### Ionisation energy and surface energy of films that contain aluminium

Calculations with r2SCAN in GPAW provide the ionisation energy and surface energy of the 9 films that contain aluminium shown in the table below.

```
crystal	crystal structure	film	ionisation energy (eV)	surface energy (J/m²)
AlIn2Sb3(100)	I-4m2	9.1 Å	4.869	0.505
AlBN2(11-20)	P3m1	7.1 Å	5.133	1.151
AlSb(110)	zinc blende	8.7 Å	5.135	0.648
AlIn2As3(010)	Imm2	18.9 Å	5.190	0.607
Al2SbAs(11-20)	R3m	10.5 Å	5.234	0.670
Al2InN3(110)	Cmc2_1	14.7 Å	5.535	2.055
InAlN2(010)	Pna2_1	10.0 Å	5.661	1.952
Al4AsP3(010)	Cm	9.8 Å	5.863	0.984
KAlMo2O8(10-10)	P-3m1	9.7 Å	6.617	2.216
```

At the extremes of the table are KAlMo2O8(10-10), whose ionisation energy of 6.617 eV is the highest ionisation energy listed, and AlIn2Sb3(100), whose ionisation energy of 4.869 eV is the lowest ionisation energy. The table shows a broad tendency for the surface energy to follow the ionisation energy: where the ionisation energy is higher, the surface energy is usually higher too. One departure concerns AlIn2As3(010) and AlBN2(11-20). With an ionisation energy of 5.190 eV, AlIn2As3(010) exceeds AlBN2(11-20) (5.133 eV), while its surface energy, at 0.607 J/m², is lower than that of AlBN2(11-20), at 1.151 J/m².